Listed here are 6 crystals of two elements with their effective electron masses. These are calculated values, obtained with MS2 in GPAW, not measurements. The crystal structures were relaxed beforehand with rev-vdW-DF2, a different method from the one used for the values here. The mean atomic mass is not a result of the calculations. It follows directly from the chemical formula.

| crystal | structure | electron mass (mₑ) | mean atomic mass (u) |
|---|---|---|---|
| Ge5O6 | P2_1/c | 0.512 | 41.7 |
| PbSe | I4/mmm | 0.132 | 143.1 |
| AlN | P6_3/mmc | 0.299 | 20.5 |
| BN | P6_3/mmc | 0.541 | 12.4 |
| GaN | P6_3/mmc | 0.186 | 41.9 |
| GeSe | Pnma | 0.232 | 75.8 |

The effective electron mass ranges from 0.132 mₑ for PbSe to 0.541 mₑ for BN. The effective electron mass and the mean atomic mass tend to run in opposite directions here. Where the effective electron mass is larger, the mean atomic mass is mostly lower. Compare Ge5O6 with AlN: the effective electron mass of Ge5O6 is larger (0.512 mₑ against 0.299 mₑ), while its mean atomic mass is higher (41.7 u against 20.5 u). This runs against the tendency. The values BN 0.541 mₑ, AlN 0.299 mₑ, GaN 0.186 mₑ show the effective electron mass decreasing steadily as one element is replaced by the next heavier member of its group.